Computed Fermi velocity and density of states near the Fermi level of crystals of space group R-3m that contain carbon

We compute the Fermi velocity and density of states near the Fermi level of 9 crystals of space group R-3m that contain carbon with PBEsol, using GPAW, and collect the results in the table. The crystal structures stem from an earlier PBE relaxation. The column for mean atomic mass follows directly from each formula and involves no calculation of the crystal.

| crystal | mean Fermi velocity (×10⁵ m/s) | DOS within 0.2 eV of the Fermi level (states/eV per atom) | mean atomic mass (u) |
|---|---|---|---|
| Hf2CN | 8.856 | 0.227 | 95.75 |
| HfTaC2 | 7.365 | 0.283 | 95.87 |
| TiTaC2 | 6.637 | 0.302 | 63.21 |
| TiNbC2 | 6.052 | 0.321 | 41.20 |
| TiWC2 | 5.820 | 0.323 | 63.93 |
| HfNbC2 | 6.278 | 0.325 | 73.85 |
| TiMoC2 | 5.129 | 0.342 | 41.96 |
| TaVC2 | 4.880 | 0.413 | 63.98 |
| HfAlC2 | 4.618 | 0.532 | 57.37 |

Where the Fermi velocity is higher, the density of states near the Fermi level is usually lower. An exception is HfNbC2, whose Fermi velocity of 6.278 ×10⁵ m/s is higher than that of TiNbC2 (6.052 ×10⁵ m/s), while its density of states near the Fermi level, 0.325 states/eV per atom, is higher than that of TiNbC2, 0.321 states/eV per atom.